Computed longitudinal speed of sound, shear modulus and volume per atom for crystals of space group Pmm2

For this table we took 17 crystals of space group Pmm2 and ran EAM calculations in LAMMPS to get their longitudinal speed of sound, shear modulus and volume per atom.

| crystal | longitudinal speed of sound (km/s) | shear modulus (GPa) | volume per atom (Å³) |
|---|---|---|---|
| TiAlAg6 | 4.0 | 30.5 | 17.2 |
| NiAg3 | 4.0 | 35.6 | 15.9 |
| Cu4AuPd3 | 4.1 | 36.4 | 13.7 |
| TiCu6W | 4.0 | 37.3 | 13.3 |
| CoNiPd2 | 4.8 | 50.2 | 13.2 |
| Fe3Co4Pd4Pt | 4.8 | 56.4 | 12.9 |
| Fe3Ni4Pd4Pt | 4.7 | 54.5 | 12.7 |
| NiCu5AgPt | 3.8 | 37.3 | 12.6 |
| FeCoNiPd | 4.9 | 50.2 | 12.3 |
| FeNi2Pd | 4.8 | 50.6 | 12.2 |
| Fe5Ni4AgPt2 | 3.9 | 28.9 | 12.2 |
| Fe2Co3Ni2Pd | 5.0 | 51.3 | 11.8 |
| Co4Ni3Cu5 | 5.1 | 63.4 | 11.4 |
| Fe2Co2Ni3Pt | 4.8 | 56.9 | 11.4 |
| Fe2Ni5Pt | 4.9 | 63.6 | 11.3 |
| Co3Ni3Cu2 | 5.4 | 71.8 | 11.2 |
| Fe3Co4Ni5 | 5.3 | 61.4 | 11.2 |

Looking down the shear modulus column, Co3Ni3Cu2 came out on top with 71.8 GPa, while Fe5Ni4AgPt2 was at the other end with 28.9 GPa. When we lined up longitudinal speed of sound against shear modulus, the crystals with a higher longitudinal speed of sound mostly had a higher shear modulus too, though not in every case. FeCoNiPd and Fe3Ni4Pd4Pt were among the cases that broke the trend. With 4.9 km/s, FeCoNiPd had a longitudinal speed of sound that was higher than the 4.7 km/s of Fe3Ni4Pd4Pt, and still its shear modulus of 50.2 GPa was lower than the 54.5 GPa of Fe3Ni4Pd4Pt. Averaged over the 4 crystals that contain silver, the shear modulus came to 33.1 GPa, and over the rest to 54.2 GPa.